Crystals that contain zirconium: Young's modulus, longitudinal speed of sound and volume per atom

The table lists Young's modulus, longitudinal speed of sound and volume per atom for 13 crystals that contain zirconium. All values were calculated with SevenNet-l3i5 in SevenNet 0.13.0.

```
crystal      structure  Young's modulus (GPa)  longitudinal speed of sound (km/s)  volume per atom (Å³)
Zr5AgSn3      P6_3/mcm                  107.0                                 4.6                  22.1
Ca4Zr4S7O5          P1                   69.2                                 5.3                  19.7
ZrHf3Si2Ge2         Pm                  144.7                                 4.5                  18.0
ZrNiP            P-62m                  129.2                                 5.9                  14.5
Zr2Hf2CN2          R3m                  229.9                                 5.7                  14.1
ZrHfCN            P3m1                  308.7                                 6.4                  12.6
Zr3HfZn4O12         R3                  161.8                                 6.0                  12.1
ZrWO4               Pc                  181.1                                 6.1                  12.0
Zr2HfNb2N5        I4mm                  270.3                                 6.8                  11.7
Zr3NbO8           Amm2                  128.0                                 6.2                  11.6
ZrVC2           P4/mmm                  380.3                                 8.5                  11.3
ZrTiCo2O6           R3                  122.0                                 6.4                  11.3
Zr2V2C3N          R-3m                  348.5                                 8.2                  10.9
```

For volume per atom, Zr5AgSn3 leads with 22.1 Å³. Zr2V2C3N comes last with 10.9 Å³. Sorting by longitudinal speed of sound roughly reverses the order by volume per atom. The crystals with a higher longitudinal speed of sound mostly show a smaller volume per atom. Compare ZrHfCN with ZrWO4. The longitudinal speed of sound of ZrHfCN is higher, at 6.4 km/s against 6.1 km/s. The volume per atom of ZrHfCN is larger, at 12.6 Å³ against 12.0 Å³. This breaks the trend. Whether each crystal can be made is not shown here. Some are purely hypothetical.